Calculated effective electron mass and volume per atom of crystals of four elements

Values of effective electron mass and volume per atom were computed with WC in SIESTA 5.4.2 for 15 crystals of four elements. They are listed below.

```
crystal	electron mass (mₑ)	volume per atom (Å³)
TaNbP2O10 (P4mm)	1.387	11.9
Y2ScAlO6 (C2/m)	0.917	11.2
NaTi2BiO6 (P4/mmm)	0.655	11.6
Li2LuYF8 (I-4)	0.577	11.8
Rb2KScF6 (Fm-3m)	0.518	18.3
Ba2MgB2O6 (R-3m)	0.485	12.3
Ba2LaAsO6 (Fm-3m)	0.483	14.9
Ba2ZrHfO6 (P4/mmm)	0.479	14.6
K2BaGeO4 (I-4)	0.437	19.7
NaSn2BiO6 (P4/mmm)	0.346	13.5
CaMgAsI (Pmm2)	0.205	35.7
MgZn2CdO4 (Pm)	0.163	13.0
ZnAu2SiS4 (I-4)	0.132	20.1
KLiCu2Te2 (P-3m1)	0.130	22.7
Mg3Hg2SeS4 (R3m)	0.096	25.0
```

There is a tendency for the effective electron mass to be smaller in crystals whose volume per atom is larger. The trend is broken by Rb2KScF6 and MgZn2CdO4. With 18.3 Å³, Rb2KScF6 has a larger volume per atom than MgZn2CdO4 with 13.0 Å³, but the effective electron mass of Rb2KScF6 (0.518 mₑ) is larger than that of MgZn2CdO4 (0.163 mₑ). For TaNbP2O10 and Li2LuYF8, the volume per atom is nearly the same (11.9 Å³, 11.8 Å³), whereas the effective electron mass is 1.387 mₑ for TaNbP2O10 and 0.577 mₑ for Li2LuYF8. The largest volume per atom in the table is that of CaMgAsI, 35.7 Å³, and the smallest is that of Y2ScAlO6, 11.2 Å³.